We look at 10 crystals of three elements in this table. The density and mean nearest-neighbour distance were calculated with vdW-DF-C09, using SIESTA.

\begin{tabular}{lrrr}
\hline
crystal & structure & density (g/cm³) & mean nearest-neighbour distance (Å) \\
\hline
B2SbN & P-6m2 & 4.4 & 1.9450 \\
BPS4 & I222 & 2.3 & 1.9776 \\
LiNbO3 & R-3c & 4.6 & 1.9797 \\
AlBP2 & P-6m2 & 2.1 & 2.1198 \\
LiNbO3 & cubic perovskite & 4.0 & 2.1333 \\
Mg4CdS5 & I-4m2 & 2.6 & 2.4693 \\
Ga5SbAs4 & R3m & 5.2 & 2.4915 \\
GeSnS2 & Pmn2\_1 & 4.8 & 2.5807 \\
HfMoSi & Ima2 & 10.3 & 2.6055 \\
AlSbTe3 & R3m & 6.0 & 2.8860 \\
\hline
\end{tabular}

Crystals with a larger mean nearest-neighbour distance tend to have a higher density as well. Take AlBP2 and B2SbN. The mean nearest-neighbour distance of AlBP2 is larger, 2.1198 Å against 1.9450 Å. But its density is lower, 2.1 g/cm³ against 4.4 g/cm³. The mean nearest-neighbour distance of GeSnS2 is 2.5807 Å, that of HfMoSi is 2.6055 Å. These are close. Yet the density is 4.8 g/cm³ for GeSnS2 and 10.3 g/cm³ for HfMoSi.